For each of 16 films that contain arsenic, the table gives the surface energy and mean nearest-neighbour distance as calculated with MACE-MPA-0 in MACE.

| crystal | crystal structure | film | surface energy (J/m²) | mean nearest-neighbour distance (Å) |
|---|---|---|---|---|
| K4ZnAsP(11-20) | R3m | 11.3 Å | 0.27 | 2.810 |
| GaIn2Sb2As(010) | Imm2 | 20.2 Å | 0.38 | 2.664 |
| Sn4As3(10-11) | R-3m | 10.7 Å | 0.39 | 2.754 |
| AlIn2Sb2As(11-20) | P3m1 | 8.9 Å | 0.42 | 2.649 |
| Ga2InSbAs2(11-20) | P3m1 | 8.6 Å | 0.43 | 2.533 |
| AlTlAsP(11-20) | P3m1 | 8.2 Å | 0.44 | 2.445 |
| Ga3InSb2AsP(010) | Cm | 10.5 Å | 0.44 | 2.489 |
| ZnAs(001) | Pbca | 11.5 Å | 0.45 | 2.456 |
| Ga4SbAsP2(11-20) | R3m | 4.1 Å | 0.48 | 2.383 |
| Al4Sb2AsP(11-20) | R3m | 6.3 Å | 0.51 | 2.479 |
| AlGa3SbAs3(010) | Cm | 8.2 Å | 0.52 | 2.488 |
| Ga5As3P2(010) | Cm | 5.9 Å | 0.63 | 2.387 |
| Al2AsP(11-20) | P3m1 | 9.9 Å | 0.65 | 2.368 |
| FePdAs2Se2(100) | P2_1 | 17.5 Å | 0.66 | 2.394 |
| NiAs2(100) | Pnnm | 4.7 Å | 1.16 | 2.278 |
| HfGaNi2As(100) | I4mm | 3.8 Å | 1.36 | 2.356 |

Where the surface energy is higher, the mean nearest-neighbour distance is mostly smaller. AlGa3SbAs3(010) and AlTlAsP(11-20) run against this: AlGa3SbAs3(010) has the higher surface energy (0.52 J/m² against 0.44 J/m²), yet its mean nearest-neighbour distance is larger, 2.488 Å against 2.445 Å. A further exception is FePdAs2Se2(100) against Ga4SbAsP2(11-20). FePdAs2Se2(100) has the higher surface energy (0.66 J/m² against 0.48 J/m²), yet its mean nearest-neighbour distance, at 2.394 Å, is larger than the 2.383 Å of Ga4SbAsP2(11-20). Values of surface energy range from 0.27 J/m² for K4ZnAsP(11-20) to 1.36 J/m² for HfGaNi2As(100).